The table lists the band gap and net spin moment per atom of 7 crystals of space group R-3, as calculated with PBEsol in GPAW. Unlike the other columns, the mean atomic mass is not calculated but taken from the formula.

```
crystal     band gap (eV)  mean atomic mass (u)  net moment per atom (μB)
Fe2S3O12            0.959                  23.5                     0.588
BaNi2P2O8           1.551                  34.2                     0.000
BaNi2As2O8          1.527                  41.0                     0.000
La2TiFeO6           0.000                  47.8                     0.400
BaNi2Sb2O8          0.196                  48.2                     0.000
BaNi2Bi2O8          0.000                  61.6                     0.130
Mn3RuSe8            0.000                  74.8                     0.258
```

For BaNi2P2O8 1.551 eV, BaNi2As2O8 1.527 eV, BaNi2Sb2O8 0.196 eV, BaNi2Bi2O8 0.000 eV, where one element is replaced by the next one down its group, the band gap decreases at each step. On the whole, a higher mean atomic mass goes together with a smaller band gap in this table. One exception concerns BaNi2P2O8 and Fe2S3O12. The mean atomic mass is higher for BaNi2P2O8 (34.2 u) than for Fe2S3O12 (23.5 u), while the band gap of BaNi2P2O8, at 1.551 eV, is larger than that of Fe2S3O12, at 0.959 eV.